This table collects the lattice parameter a and lattice parameter b of 11 crystals of space group P1 that contain nitrogen. The values come from PBE calculations carried out in SIESTA. The mean atomic mass is not a computed result. It follows from the chemical formula.

| crystal | a (Å) | mean atomic mass (u) | b (Å) |
|---|---|---|---|
| AlIn5SbAs3PN | 6.933 | 82.7 | 7.31 |
| AlIn5SbAs3N2 | 6.711 | 81.3 | 7.13 |
| Mg4Hf2SiSnN8 | 5.306 | 44.6 | 5.91 |
| MgSi2Ge2Sn3N8 | 5.198 | 43.4 | 5.59 |
| Zn4SiGe2SnN8 | 5.280 | 41.6 | 5.58 |
| MgSiGeSnN4 | 5.499 | 37.5 | 5.52 |
| Mg4Zr2SiSnN8 | 5.303 | 33.7 | 5.94 |
| Mg3Si2Ge2SnN8 | 5.362 | 31.6 | 5.51 |
| Mg4SiGe2SnN8 | 5.271 | 31.3 | 5.62 |
| Mg3CdSi2Ge2N8 | 5.217 | 31.2 | 5.50 |
| Mg3ZnSi2Ge2N8 | 5.146 | 28.2 | 5.44 |

The lattice parameter b ranges from 5.44 Å for Mg3ZnSi2Ge2N8 to 7.31 Å for AlIn5SbAs3PN. The mean atomic mass and the lattice parameter b broadly increase together across the table. An exception is MgSi2Ge2Sn3N8. With a higher mean atomic mass than Mg4Zr2SiSnN8 (43.4 u and 33.7 u), it has the smaller lattice parameter b (5.59 Å and 5.94 Å). A further exception is MgSiGeSnN4, which has a higher mean atomic mass than Mg4SiGe2SnN8 (37.5 u against 31.3 u), yet its lattice parameter b is smaller: 5.52 Å against 5.62 Å. The 8 crystals that contain magnesium have a mean lattice parameter b of 5.63 Å, against 6.67 Å for the others. Some of these crystals exist only on paper. Calculations of this kind do not show which of them can be made.